### Table of densities for crystals of space group P-4m2 that contain selenium

The following table holds calculated values. It gives the densities for 17 crystals of space group P-4m2 that contain selenium. The calculations used SevenNet-l3i5 in SevenNet 0.13.0. Mean atomic mass comes directly from the formula. The calculations do not produce it.

| crystal | mean atomic mass (u) | density (g/cm³) |
|---|---|---|
| Cd2TeSe | 108 | 5.4 |
| MgZnHg2Se4 | 101 | 6.0 |
| Bi2SeCl2O | 97 | 6.9 |
| Zr3HfSe8 | 90 | 6.2 |
| ZrSnSe4 | 88 | 5.7 |
| Zn2TeSe | 84 | 5.3 |
| InCuSe2 | 84 | 5.5 |
| ZrTi3Se8 | 72 | 5.0 |
| LiInSe2 | 70 | 4.3 |
| Zn4TeSeS2 | 67 | 4.7 |
| Al3AgAs2Se2 | 62 | 4.2 |
| MgMnSe2 | 59 | 3.7 |
| LiGaSe2 | 59 | 4.1 |
| Be2TeSe | 56 | 4.6 |
| MnBeSe2 | 55 | 4.2 |
| Li2VSe2 | 45 | 3.5 |
| Mg2SeS | 40 | 2.7 |

Crystals with a higher density mostly have a higher mean atomic mass as well. Zr3HfSe8 and Cd2TeSe form an exception. Zr3HfSe8 has the higher density of the two, with 6.2 g/cm³ against 5.4 g/cm³. Its mean atomic mass, however, is lower, with 90 u against 108 u. The atoms of Cd2TeSe are heavier than those of Zr3HfSe8. Even so, Cd2TeSe has the lower density. Its atoms take up more room: 33.053 Å³ per atom compared with 24.288 Å³. Density is mean atomic mass divided by volume per atom. The larger volume therefore accounts for the result. Likewise, Be2TeSe has a higher density than Al3AgAs2Se2, with 4.6 g/cm³ against 4.2 g/cm³. Despite this, the mean atomic mass of Be2TeSe is lower than that of Al3AgAs2Se2, with 56 u against 62 u. Al3AgAs2Se2 is less dense than Be2TeSe, although its atoms are heavier. The reason is the space they occupy. The volume per atom of Al3AgAs2Se2 is 24.581 Å³, against 20.179 Å³ for Be2TeSe. Since density is mean atomic mass over volume per atom, this explains the difference. 3 crystals in the table contain lithium. Their mean density is 4.0 g/cm³. The mean for the other crystals is 5.0 g/cm³.